Calculations with PBE+D3(BJ) in VASP gave the lattice parameter b and volume per atom of the 8 crystals of space group Pm that contain selenium listed here.

```
crystal,b (Å),volume per atom (Å³)
Bi2Sb2Te2Se3S,4.140,28.75
Bi4Sb4Te6SeS5,4.147,28.48
ZrTeSe,3.792,27.06
Sb4TeSe3S2,4.018,26.35
ZrHf3Te2Se6,3.756,25.56
Mo2Sn2TeSe7,3.516,24.45
Nb2Mo2TeSe7,3.330,20.98
Ta2NbWSe2S6,3.292,19.16
```

The calculated lattice parameter b was largest for Bi4Sb4Te6SeS5 (4.147 Å) and smallest for Ta2NbWSe2S6 (3.292 Å). As a tendency, the volume per atom was larger for crystals with a larger lattice parameter b. Bi4Sb4Te6SeS5 was an exception when compared with Bi2Sb2Te2Se3S. Its lattice parameter b was larger, 4.147 Å against 4.140 Å, and yet its volume per atom was smaller, 28.48 Å³ against 28.75 Å³.